For 9 films that contain silicon, the surface energy and density of states near the Fermi level were calculated with PBE using Quantum ESPRESSO 7.5, and the results are given below.

| crystal | crystal structure | film | surface energy (J/m²) | DOS within 0.2 eV of the Fermi level (states/eV per atom) |
|---|---|---|---|---|
| FeSi2(111) | fluorite | 9.3 Å | 1.34 | 0.712 |
| ZrTiSi2Ge2(110) | F222 | 8.8 Å | 1.77 | 0.621 |
| CoPdSi2(100) | P2_1 | 13.9 Å | 0.84 | 0.493 |
| Mo3Si4Ge2(001) | C2/m | 12.4 Å | 1.75 | 0.473 |
| NiPdSi2(010) | Pmc2_1 | 11.9 Å | 1.70 | 0.471 |
| BaSi2(110) | I4_1/amd | 6.6 Å | 0.53 | 0.445 |
| TiSiGe(010) | Imm2 | 8.7 Å | 1.49 | 0.445 |
| Pd2SiGe(010) | Pmc2_1 | 18.8 Å | 1.43 | 0.395 |
| Pd2Si(10-10) | P-62m | 5.7 Å | 1.43 | 0.316 |

The density of states near the Fermi level showed no clear dependence on surface energy across the table. The highest surface energy was found for ZrTiSi2Ge2(110), at 1.77 J/m². The lowest surface energy belonged to BaSi2(110), at 0.53 J/m². The 4 crystals that contain germanium had a mean surface energy of 1.61 J/m², the others one of 1.17 J/m².